**Progress table: minimum direct gaps of crystals that contain oxygen**

In this round I calculated minimum direct gaps for 13 crystals that contain oxygen using GPAW with PBE0@PBE, and I list the values here. All structures were relaxed beforehand with LDA, and I kept them fixed for the calculations reported here. The mean atomic mass in the table is not a calculated result. It follows directly from the formula of each crystal.

| crystal | mean atomic mass (u) | minimum direct gap (eV) |
|---|---|---|
| Sr3P2O8 (R-3m) | 34.83 | 8.700 |
| SnSiO4 (Cmmm) | 35.13 | 5.151 |
| CaSnO3 (R3m) | 41.36 | 5.269 |
| ZnSnO3 (R-3) | 46.42 | 4.258 |
| Ba2CaTeO6 (I4/m) | 53.83 | 6.203 |
| MgCdSn2O4 (P4mm) | 54.77 | 2.602 |
| WO3 (ReO3 type) | 57.96 | 3.829 |
| SrCaHf2O6 (Imm2) | 58.07 | 6.735 |
| BaSrHf2O6 (Amm2) | 67.79 | 6.417 |
| Ba2Cl2O (Ibam) | 72.31 | 5.480 |
| SrBiClO2 (Cmcm) | 72.81 | 5.519 |
| Ba2Br2O (Ibam) | 90.09 | 5.319 |
| Ba2I2O (Ibam) | 108.89 | 4.955 |

I see no clear relation between minimum direct gap and mean atomic mass in this table. I find the largest minimum direct gap for Sr3P2O8, at 8.700 eV, and the smallest minimum direct gap for MgCdSn2O4, at 2.602 eV. I split the table: the mean minimum direct gap is 6.843 eV for the 4 crystals that contain strontium and 4.785 eV for the remaining ones.

Some of these crystals exist only on paper, and calculations of this kind cannot show whether each of them can be made.